For 9 films with (110) faces, ionisation energy and minimum direct gap were computed. The method was PBE0@PBE, and the program was GPAW. The table shows the results. The crystal structures were relaxed beforehand with PBEsol, a different method.

```
crystal        crystal structure                    film  ionisation energy (eV)  minimum direct gap (eV)
SiGeO4(110)               I4_1md                   6.5 Å                  10.245                    5.628
Na2BrCl(110)              P4/mmm                   5.8 Å                   8.028                    6.680
MgCdSe2(110)               I-42d                  12.7 Å                   7.018                    3.474
RbBr(110)              CsCl type                  17.3 Å                   6.513                    5.633
MgSiN2(110)                I-42d                   4.9 Å                   6.307                    4.229
ZnCdTe2(110)               I-42d                   8.9 Å                   6.078                    3.077
In2SbAs(110)                   –  9 Å, Sb at the surface                   5.117                    1.861
Pb3Te2Se(110)             I4/mmm                   9.5 Å                   4.985                    1.718
BaS(110)               rock salt                   6.8 Å                   4.504                    2.898
```

Na2BrCl(110) has the largest minimum direct gap in the table, 6.680 eV. The smallest minimum direct gap belongs to Pb3Te2Se(110), with 1.718 eV. A higher ionisation energy mostly goes with a larger minimum direct gap. SiGeO4(110) does not follow this. Its ionisation energy is higher than that of Na2BrCl(110), 10.245 eV against 8.028 eV. Yet its minimum direct gap is smaller: 5.628 eV against 6.680 eV.